Calculated volume per atom and lattice parameter c of crystals of space group I-42m that contain phosphorus

Volume per atom and lattice parameter c, calculated with PET-MAD-S 1.6+D3(BJ) in UPET, for 9 crystals of space group I-42m that contain phosphorus. Values are below.

```
crystal	volume per atom (Å³)	c (Å)
Li3PS4	18.9	10.0843
NiSi3P4	17.0	10.2857
Cu2AgPSe4	21.3	10.2949
Li2AgPSe4	22.5	10.6031
Na3PS4	24.9	10.7053
Ag3PS4	21.3	10.7353
AgAu2PSe4	24.1	10.8768
K3PS4	32.8	11.8948
Ga4Bi2SbP	27.4	12.1135
```

Largest value of lattice parameter c is for Ga4Bi2SbP (12.1135 Å). Smallest is for Li3PS4 (10.0843 Å). Trend: larger volume per atom, larger lattice parameter c. It holds for most rows, not all. Not all pairs follow. For Li2AgPSe4, volume per atom is 22.5 Å³ and lattice parameter c is 10.6031 Å. For Ag3PS4, volume per atom is 21.3 Å³ and lattice parameter c is 10.7353 Å. So the larger volume per atom comes with the smaller lattice parameter c here. One element changes down a group: Li3PS4 10.0843 Å, Na3PS4 10.7053 Å, K3PS4 11.8948 Å. Lattice parameter c rises at each step.